Point defects in crystals that contain tellurium: maximum atomic spin moment and density of states near the Fermi level

The table below lists the maximum atomic spin moment and density of states near the Fermi level of 9 point defects in crystals that contain tellurium, all calculated with PBE+D3(BJ) in GPAW.

| crystal | crystal structure | defect | max. spin moment of an atom (μB) | DOS within 0.4 eV of the Fermi level (states/eV per atom) |
|---|---|---|---|---|
| TiSnTe4 | P3m1 | V-doped, cell of 24 atoms | 1.65 | 0.623 |
| ZrTiTe4 | P2/m | V-doped, cell of 24 atoms | 1.51 | 0.473 |
| TaNbTe2Se2 | P-6m2 | V-doped, cell of 24 atoms | 1.23 | 0.702 |
| V2TeSeS2 | P3m1 | 12.5% Sc | 0.99 | 0.624 |
| TaMoTe2S2 | P-6m2 | V-doped, cell of 24 atoms | 0.89 | 0.524 |
| Nb3VTe4Se4 | P3m1 | 25% I | 0.78 | 0.565 |
| VMo3Te2S6 | P3m1 | P-doped, cell of 36 atoms | 0.75 | 0.268 |
| TiWTe2S2 | P-6m2 | 25% Cl | 0.58 | 0.433 |
| VWTe2S2 | P-6m2 | In-doped, cell of 24 atoms | 0.00 | 0.281 |

As a rule, though not always, a crystal with a higher density of states near the Fermi level also has a larger maximum atomic spin moment. V-doped TaNbTe2Se2 and V-doped TiSnTe4 go against this trend. V-doped TaNbTe2Se2 has the higher density of states near the Fermi level of the two (0.702 states/eV per atom against 0.623 states/eV per atom), yet its maximum atomic spin moment, 1.23 μB, is smaller than that of V-doped TiSnTe4, 1.65 μB. The largest maximum atomic spin moment in the table belongs to V-doped TiSnTe4 (1.65 μB), the smallest to In-doped VWTe2S2 (0.00 μB). The mean maximum atomic spin moment is 0.64 μB for the 5 crystals that contain sulfur and 1.29 μB for all other crystals in the table.